Using ABINIT, we computed the volume per atom, Fermi velocity and band gap of 6 crystals of three elements at the PBEsol level. The results are listed in the table.

| crystal | structure | volume per atom (Å³) | mean Fermi velocity (×10⁵ m/s) | band gap (eV) |
|---|---|---|---|---|
| Ti2RuMo | Heusler | 14.7 | 4.845 | 0.00 |
| PdPtSi | half-Heusler | 15.1 | 6.307 | 0.00 |
| TaW2Mo | Heusler | 16.0 | 7.860 | 0.00 |
| TaWMo2 | F-43m | 15.9 | 7.448 | 0.00 |
| MnCo2Si | Heusler | 10.8 | 5.127 | 0.00 |
| TaNb2W | Heusler | 17.0 | 6.310 | 0.00 |

The largest volume per atom in the table belongs to TaNb2W (17.0 Å³) and the smallest volume per atom to MnCo2Si (10.8 Å³). In general, the Fermi velocity increases with the volume per atom, so that a larger volume per atom mostly goes along with a higher Fermi velocity. For Ti2RuMo and MnCo2Si the trend is reversed: Ti2RuMo has the larger volume per atom of the two (14.7 Å³ against 10.8 Å³), while its Fermi velocity is lower (4.845 ×10⁵ m/s against 5.127 ×10⁵ m/s). Separating the 3 crystals that contain tantalum from the rest gives mean values of the volume per atom of 16.3 Å³ and 13.5 Å³, respectively.